Table of formation energy and maximum atomic spin moment for crystals of space group R3

This log entry collects the formation energy and maximum atomic spin moment of 16 crystals of space group R3, calculated at the PBEsol level in Quantum ESPRESSO. For reference, the mean atomic mass is read off the formula rather than calculated.

| crystal | formation energy (eV/atom) | mean atomic mass (u) | max. spin moment of an atom (μB) |
|---|---|---|---|
| TiMnAl2O6 | -2.727 | 25 | 3.861 |
| Al2FeBiO6 | -2.089 | 41 | 3.772 |
| LaSc2FeO6 | -2.937 | 38 | 3.769 |
| TiMnCr2O6 | -2.210 | 30 | 3.749 |
| GaFeBi2O6 | -1.402 | 64 | 3.680 |
| CaTiFe2O6 | -2.243 | 30 | 3.442 |
| SrTiFe2O6 | -2.214 | 34 | 3.433 |
| TiCr3O6 | -2.283 | 30 | 2.218 |
| Cr2AlCuS6 | -0.648 | 39 | 2.215 |
| VAl3O6 | -2.845 | 23 | 1.474 |
| TiV2RuO6 | -2.178 | 35 | 1.316 |
| TiGa3O6 | -2.128 | 35 | 0.587 |
| AlCo4Ge3 | -0.340 | 60 | 0.291 |
| InCo4Ge3 | -0.122 | 71 | 0.273 |
| GaCo4Ge3 | -0.280 | 65 | 0.263 |
| Co3MoGe4 | -0.157 | 70 | 0.239 |

Sorting by maximum atomic spin moment roughly reverses the order by formation energy, with a larger maximum atomic spin moment usually meaning a lower formation energy. Not every pair follows the tendency. The maximum atomic spin moment of Al2FeBiO6 is larger than that of VAl3O6 (3.772 μB versus 1.474 μB), while its formation energy of -2.089 eV/atom is higher than the -2.845 eV/atom of VAl3O6. The largest maximum atomic spin moment in the table belongs to TiMnAl2O6 (3.861 μB), the smallest maximum atomic spin moment to Co3MoGe4 (0.239 μB). The series AlCo4Ge3 0.291 μB, GaCo4Ge3 0.263 μB, InCo4Ge3 0.273 μB changes one element down a group, but the maximum atomic spin moment does not move in one direction throughout. Similar maximum atomic spin moment does not mean similar formation energy here. TiCr3O6 (2.218 μB) and Cr2AlCuS6 (2.215 μB) reach -2.283 eV/atom and -0.648 eV/atom respectively.

Calculations of this type leave open whether all these crystals can be made, and a number of them exist only on paper.